**Films with (100) faces: density of states near the Fermi level and work function**

For 15 films with (100) faces, the density of states near the Fermi level and work function were calculated at the PBEsol level using CP2K. The results are collected in the following table. These calculations start from structures relaxed with r2SCAN.

```
crystal        crystal structure    film  DOS within 0.2 eV of the Fermi level (states/eV per atom)  work function (eV)
LuCoCuP2(100)              I-4m2   3.8 Å                                                      0.329                4.61
Nb2Ni(100)                I4/mcm  12.3 Å                                                      1.187                3.78
YNi2B2C(100)              I4/mmm   7.0 Å                                                      0.496                4.22
LaScGe(100)               I4/mmm   8.6 Å                                                      1.494                2.87
SrAuSi3(100)                I4mm   4.4 Å                                                      0.530                4.25
CaCu2O3(100)                Pmmn   6.1 Å                                                      0.664                4.00
Nb2Mo3(100)                 C2/m  12.9 Å                                                      0.684                3.84
RuB2(100)                   Pmmn   5.7 Å                                                      0.368                5.18
TaMoO4(100)                 Cmmm   6.9 Å                                                      0.656                4.39
NiPdSiGe(100)             Pmn2_1   6.7 Å                                                      0.419                4.65
TaWMoSi6(100)               Fmm2   6.8 Å                                                      0.785                4.53
NiPdGe2(100)              Pmn2_1   3.5 Å                                                      0.681                4.81
Au4IN(100)                 I-4m2  10.8 Å                                                      0.151                4.54
La2Sb(100)                I4/mmm   6.9 Å                                                      1.481                2.84
NiIrSi2(100)              Pmn2_1   6.9 Å                                                      0.531                5.01
```

The density of states near the Fermi level and the work function tend to run in opposite directions: where the density of states near the Fermi level is higher, the work function is usually smaller. Compare NiPdGe2(100) and YNi2B2C(100): the density of states near the Fermi level is 0.681 states/eV per atom for NiPdGe2(100) and 0.496 states/eV per atom for YNi2B2C(100), so NiPdGe2(100) has the higher density of states near the Fermi level. Its work function, however, is larger: 4.81 eV against 4.22 eV. Of all entries, RuB2(100) has the largest work function (5.18 eV) and La2Sb(100) the smallest (2.84 eV). Although the density of states near the Fermi level of Nb2Mo3(100) (0.684 states/eV per atom) nearly equals that of NiPdGe2(100) (0.681 states/eV per atom), the work function differs clearly, 3.84 eV for Nb2Mo3(100) and 4.81 eV for NiPdGe2(100).